Calculated gap between filled and empty levels, substitution energy and change in volume per atom for yttrium-doped crystals

We used the unnamed code with rVV10 to calculate the gap between filled and empty levels, substitution energy and change in volume per atom of 6 yttrium-doped crystals, and the table summarizes what came out.

\begin{tabular}{lrrrrr}
\hline
crystal & crystal structure & defect & gap between filled and empty levels (eV) & substitution energy (eV) & change in volume (\%) \\
\hline
ThBaBr6 & Pmma & Y-doped, cell of 32 atoms & 0.00 & 1.89 & -0.5 \\
SnS2 & P6\_3mc & Y-doped, cell of 24 atoms & 0.00 & -2.71 & -0.3 \\
Sb2Te3 & R-3m & Y-doped, cell of 35 atoms & 0.29 & -2.98 & 0.5 \\
ZrHf3S8 & P-3m1 & Y-doped, cell of 36 atoms & 0.00 & 0.34 & 0.5 \\
InSe & R3m & Y-doped, cell of 28 atoms & 0.04 & -1.86 & 0.8 \\
ScInTe3 & Cmc2\_1 & Y-doped, cell of 30 atoms & 0.32 & -0.47 & 1.4 \\
\hline
\end{tabular}

The change in volume per atom and the gap between filled and empty levels broadly rise together: a larger change in volume per atom usually comes with a larger gap between filled and empty levels. A counterexample is Y-doped InSe, whose change in volume per atom (0.8 %) is larger than that of Y-doped Sb2Te3 (0.5 %) but whose gap between filled and empty levels (0.04 eV) is smaller than the value for Y-doped Sb2Te3 (0.29 eV).